Minimum optical phonon frequency and mean nearest-neighbour distance for a set of crystals of three elements

The entries in the table are the minimum optical phonon frequency and mean nearest-neighbour distance of 9 crystals of three elements, computed with r2SCAN+D4 in the unnamed plane-wave code. The mean atomic mass is simply obtained from the formula, whereas the other values come from the calculations.

```
crystal	structure	mean atomic mass (u)	min. optical phonon at Γ (cm⁻¹)	mean nearest-neighbour distance (Å)
BiSI	Pnma	123	25.23	2.80
In2TeSe	R3m	109	37.02	2.74
LiInSe2	I-42d	70	64.20	2.55
Ga2AsP	R3m	61	72.89	2.37
InB3As4	P-43m	56	81.10	2.20
Li4AsH	I4_1/a	17	90.26	1.99
MgBe2As2	P-3m1	38	105.42	2.38
GaAlN2	P3m1	31	191.50	1.90
MgSiO3	Cmcm	20	212.38	1.84
```

- Of the crystals listed, MgSiO3 has the highest minimum optical phonon frequency, 212.38 cm⁻¹, and BiSI the lowest, 25.23 cm⁻¹.
- As a rule, though not always, a crystal with a larger mean nearest-neighbour distance has a lower minimum optical phonon frequency.
- MgBe2As2 and InB3As4 show that the rule can fail. The mean nearest-neighbour distance is larger for MgBe2As2 (2.38 Å) than for InB3As4 (2.20 Å), whereas the minimum optical phonon frequency is higher for MgBe2As2 (105.42 cm⁻¹) than for InB3As4 (81.10 cm⁻¹).
- The mean minimum optical phonon frequency is 60.77 cm⁻¹ for the 3 crystals that contain indium and 116.28 cm⁻¹ for all other crystals in the table.